### Calculated mean nearest-neighbour distance, elastic constant C13, elastic constant C12 and density for crystals of space group P6_3/mmc

Below, the mean nearest-neighbour distance, elastic constant C13, elastic constant C12 and density of 11 crystals of space group P6_3/mmc are shown. These values were obtained from PBE calculations in GPAW 26.7.0.

| crystal | mean nearest-neighbour distance (Å) | C13 (GPa) | C12 (GPa) | density (g/cm³) |
|---|---|---|---|---|
| Nb2BP | 2.36 | 144 | 119.8 | 6.7 |
| Hf2SN2 | 2.26 | 99 | 159.8 | 9.6 |
| Na3As | 2.97 | 6 | 18.1 | 2.3 |
| Na3Sb | 3.13 | 4 | 14.9 | 2.7 |
| K3As | 3.39 | 5 | 12.6 | 2.1 |
| AlInTe3 | 2.81 | 24 | 46.9 | 5.4 |
| Li3Sb | 2.71 | 2 | 16.4 | 3.0 |
| Na3P | 2.89 | 7 | 20.7 | 1.8 |
| Ca | 3.91 | 7 | 15.2 | 1.6 |
| CaReH9 | 1.77 | 24 | 23.0 | 4.3 |
| AlInS3 | 2.44 | 44 | 75.7 | 3.7 |

At the top of the range in elastic constant C13 stands Nb2BP, with 144 GPa. At the bottom stands Li3Sb, with 2 GPa. The elastic constant C12 and the elastic constant C13 tend to rise together. A higher elastic constant C12 is mostly found with a higher elastic constant C13. Against this tendency, the elastic constant C13 of Li3Sb (2 GPa) is lower than that of K3As (5 GPa), although Li3Sb has a higher elastic constant C12 (16.4 GPa against 12.6 GPa). Down one group, with all else kept, the elastic constant C13 falls step by step: Na3P 7 GPa, Na3As 6 GPa, Na3Sb 4 GPa.